The ionisation energy, band gap and electron affinity of films with (11-20) faces compared

The ionisation energy, band gap and electron affinity of 19 films with (11-20) faces were calculated with rev-vdW-DF2 in CP2K 2026.2, and the results are collected in the following table. We start from structures that had already been relaxed with PBE.

| crystal | crystal structure | film | ionisation energy (eV) | band gap (eV) | electron affinity (eV) |
|---|---|---|---|---|---|
| Zn3Cd2S5(11-20) | R3m | 6.0 Å | 6.26 | 2.1 | 4.2 |
| ZnHgS2(11-20) | P3m1 | 4.0 Å | 6.25 | 2.1 | 4.1 |
| Zn4CdSe5(11-20) | R3m | 6.2 Å | 5.84 | 1.7 | 4.2 |
| AlInAsP(11-20) | P3m1 | 4.1 Å | 5.70 | 1.9 | 3.8 |
| InAuTeSe(11-20) | R3m | 4.5 Å | 5.69 | 1.8 | 3.9 |
| AlBPN(11-20) | P3m1 | 6.3 Å | 5.56 | 2.0 | 3.6 |
| SiGe2Sn(11-20) | P3m1 | 4.2 Å, H-capped | 5.54 | 2.4 | 3.1 |
| Al2GaSbAs2(11-20) | P3m1 | 4.2 Å | 5.51 | 1.7 | 3.8 |
| Ga4InAs2P3(11-20) | R3m | 6.0 Å | 5.26 | 0.5 | 4.8 |
| InBP2(11-20) | R3m | 7.4 Å | 5.19 | 0.6 | 4.6 |
| In5As3P2(11-20) | R3m | 6.5 Å | 5.18 | 0.6 | 4.6 |
| Cd3TeS2(11-20) | P-3m1 | 8.0 Å | 5.16 | 0.3 | 4.9 |
| Ge5Sn(11-20) | P3m1 | 4.2 Å, H-capped | 5.12 | 1.6 | 3.5 |
| AlBN2(11-20) | R3m | 7.2 Å | 5.03 | 1.9 | 3.2 |
| SiGe(11-20) | P3m1 | 6.0 Å, H-capped | 4.91 | 1.6 | 3.3 |
| VAlC2(11-20) | P3m1 | 6.8 Å | 4.55 | 0.3 | 4.2 |
| TaSiC2(11-20) | R3m | 6.4 Å | 4.51 | 0.2 | 4.3 |
| HfSiC2(11-20) | R3m | 9.9 Å | 3.90 | 0.8 | 3.1 |
| SrIn2P2(11-20) | P6_3/mmc | 8.3 Å | 3.84 | 0.3 | 3.5 |

The band gap is largest for SiGe2Sn(11-20), at 2.4 eV, and smallest for TaSiC2(11-20), at 0.2 eV. Broadly speaking, the crystals with a higher ionisation energy are also those with a larger band gap, though the link is a tendency rather than a rule. Ga4InAs2P3(11-20) and AlBN2(11-20) go against this tendency. Ga4InAs2P3(11-20) has the higher ionisation energy (5.26 eV against 5.03 eV), yet its band gap is smaller: 0.5 eV against 1.9 eV.